**Results: surface energy and mean nearest-neighbour distance for films with (110) faces**

For 12 films with (110) faces I calculated the surface energy and mean nearest-neighbour distance with MACE-MPA-0, using MACE. The results are in the table.

| crystal | crystal structure | film | surface energy (J/m²) | mean nearest-neighbour distance (Å) |
|---|---|---|---|---|
| InP(110) | zinc blende | 12.6 Å | 0.6 | 2.550 |
| HfTaNbC3(110) | I4mm | 4.5 Å | 1.9 | 2.165 |
| CoNiSi4(110) | I4_1/amd | 7.6 Å | 1.4 | 2.305 |
| Zr2ZnPt(110) | P4mm | 7.1 Å | 1.3 | 2.769 |
| MgRh(110) | CsCl type | 11.0 Å | 1.5 | 2.692 |
| BC2N(110) | P222_1 | 10.2 Å | 2.1 | 1.442 |
| AgSe(110) | zinc blende | 10.5 Å | 0.2 | 2.558 |
| In2Si2O7(110) | C2/m | 10.3 Å | 0.8 | 1.737 |
| BeCo(110) | CsCl type | 14.5 Å | 2.7 | 2.226 |
| Ni2Mo(110) | Immm | 10.5 Å | 2.3 | 2.566 |
| Fe2CoNi(110) | Pmmm | 4.1 Å | 2.0 | 2.380 |
| CdO(110) | zinc blende | 3.6 Å | 0.6 | 2.126 |

The mean nearest-neighbour distance and the surface energy do not appear to be related in any clear way here. I get the largest mean nearest-neighbour distance for Zr2ZnPt(110), at 2.769 Å, and the smallest mean nearest-neighbour distance for BC2N(110), at 1.442 Å.